# Results of a calculation of density and volume per atom for crystals of three elements

For this numerical experiment the density and volume per atom of 13 crystals of three elements were calculated with PBE, using VASP 6.6.1, and the results are collected in the following table. Unlike the other columns, the mean atomic mass was not calculated but derived from the formula of each crystal.

```
crystal	structure	mean atomic mass (u)	density (g/cm³)	volume per atom (Å³)
TaNbP2	C2	84	8.8	15.921
ZnCuSi	P-62m	52	6.0	14.597
BaZrNi10	P6/mmm	68	8.1	14.000
La5YO9	P3m1	62	6.4	16.137
Si3SnO8	Fmm2	28	2.3	20.333
CsNaF2	R-3m	48	4.0	20.106
NbRuC	P-62m	69	9.6	11.869
Si5SnC2	Cm	35	3.5	16.612
MnCd3O4	P4/mmm	57	7.2	13.118
Cd2TeSe	P4/nmm	108	6.8	26.351
Ta2PbO6	R3	74	8.7	14.072
Ge5SeS4	Immm	57	4.6	20.598
ScNbO4	Cmmm	34	4.6	12.132
```

The density of NbRuC, 9.6 g/cm³, is the highest in the set, whereas that of Si3SnO8, 2.3 g/cm³, is the lowest. On the whole, the density is higher where the mean atomic mass is higher, even if not every pair of crystals follows this pattern.

Not all crystals follow the trend, as Cd2TeSe and NbRuC show. The mean atomic mass is higher for Cd2TeSe (108 u versus 69 u), but the density of Cd2TeSe, 6.8 g/cm³, is lower than that of NbRuC, 9.6 g/cm³. The lower density of Cd2TeSe compared with NbRuC comes despite its heavier atoms. It follows from the volume per atom, which is 26.351 Å³ for Cd2TeSe and only 11.869 Å³ for NbRuC, and since density is mass over volume per atom, this is the whole explanation. Averaged over the 3 crystals that contain silicon, the density comes to 3.9 g/cm³, compared with 6.9 g/cm³ for the others.